### Table of crystals that contain indium: volume per atom, Fermi velocity and density of states near the Fermi level

Calculated volume per atom, Fermi velocity and density of states near the Fermi level are given for 9 crystals that contain indium. The calculations were done with WC in SIESTA.

```
crystal     structure  volume per atom (Å³)  mean Fermi velocity (×10⁵ m/s)  DOS within 0.2 eV of the Fermi level (states/eV per atom)
InAg2Au       Heusler                17.954                          13.685                                                      0.258
InCu2Ag         F-43m                15.331                          13.001                                                      0.263
Al3In            Cmmm                18.768                          11.624                                                      0.399
In2Au    antifluorite                23.757                          11.621                                                      0.346
AlIn3          P4/mmm                23.784                          10.336                                                      0.474
InCuSn2         P-3m1                23.507                           9.101                                                      0.366
InAgSn2         P-3m1                25.844                           8.985                                                      0.402
InPdSn2         P-3m1                24.137                           7.383                                                      0.408
Ca3In           Fm-3m                31.001                           4.155                                                      0.665
```

Of all entries, the density of states near the Fermi level of Ca3In is highest (0.665 states/eV per atom). That of InAg2Au is lowest (0.258 states/eV per atom). When the crystals are compared, a higher density of states near the Fermi level is usually matched by a larger volume per atom. One exception is Al3In compared with In2Au: Al3In has the higher density of states near the Fermi level of the two (0.399 states/eV per atom against 0.346 states/eV per atom), yet its volume per atom is smaller (18.768 Å³ against 23.757 Å³). The tendency is likewise broken by AlIn3 and InAgSn2. For AlIn3, a density of states near the Fermi level of 0.474 states/eV per atom is obtained. For InAgSn2, 0.402 states/eV per atom is obtained. So AlIn3 has the higher density of states near the Fermi level. Its volume per atom of 23.784 Å³ is still smaller than that of InAgSn2 (25.844 Å³). The crystals that contain silver number 3. A mean density of states near the Fermi level of 0.308 states/eV per atom is found for them, against 0.443 states/eV per atom for the rest.